**Computed lattice parameter b and longitudinal speed of sound, crystals of space group P2/m that contain platinum**

Calculations with SevenNet-0 in SevenNet gave the lattice parameter b and longitudinal speed of sound of the 8 crystals of space group P2/m that contain platinum in this table.

| crystal | b (Å) | longitudinal speed of sound (km/s) |
|---|---|---|
| MnFeNiPt | 2.61 | 4.7 |
| Au2PdPt | 2.87 | 3.4 |
| Fe2Ni4CuPt | 2.58 | 5.3 |
| FeNi2Pt | 2.66 | 4.5 |
| Cu5Pt3 | 2.72 | 4.3 |
| Ni2PdPt | 2.71 | 4.7 |
| Cu2AgPt | 2.73 | 4.1 |
| FeNiPtIr | 2.69 | 4.6 |

Crystals with a higher longitudinal speed of sound mostly have a smaller lattice parameter b. Ni2PdPt and FeNi2Pt go against it. Although the longitudinal speed of sound of Ni2PdPt (4.7 km/s) is higher than that of FeNi2Pt (4.5 km/s), its lattice parameter b (2.71 Å) is larger than the 2.66 Å of FeNi2Pt. Those that contain nickel, 5 in all, average 4.8 km/s in longitudinal speed of sound. The remaining crystals average 3.9 km/s.